## The volume per atom and density of crystals that contain iron from calculations

For 8 crystals that contain iron, we compute the volume per atom and density with MEAM, using LAMMPS, and collect the results in the table below. We obtain the mean atomic mass from the formula, not from the calculations.

| crystal | structure | mean atomic mass (u) | volume per atom (Å³) | density (g/cm³) |
|---|---|---|---|---|
| FeCo3 | P-3m1 | 58.16 | 11.235 | 8.60 |
| FeNi3 | I4/mmm | 57.98 | 11.240 | 8.57 |
| FeCo3 | Cmmm | 58.16 | 11.293 | 8.55 |
| FeCo2 | CdI2 type | 57.90 | 11.367 | 8.46 |
| Fe2CoNi2 | P4/n | 57.60 | 11.406 | 8.39 |
| FeNi | R-3m | 57.27 | 11.463 | 8.30 |
| Fe5Ni3 | Im-3m | 56.91 | 11.636 | 8.12 |
| Fe4Co | C2/m | 56.46 | 11.614 | 8.07 |

- The largest volume per atom we find is that of Fe5Ni3, 11.636 Å³, and the smallest volume per atom is that of FeCo3 (P-3m1), 11.235 Å³.
- The volume per atom and the density mostly move in opposite directions: a larger volume per atom usually comes with a lower density.
- Compared with Fe4Co, Fe5Ni3 goes against the trend. It has a larger volume per atom, 11.636 Å³ instead of 11.614 Å³, and still its density of 8.12 g/cm³ is higher than the 8.07 g/cm³ of Fe4Co.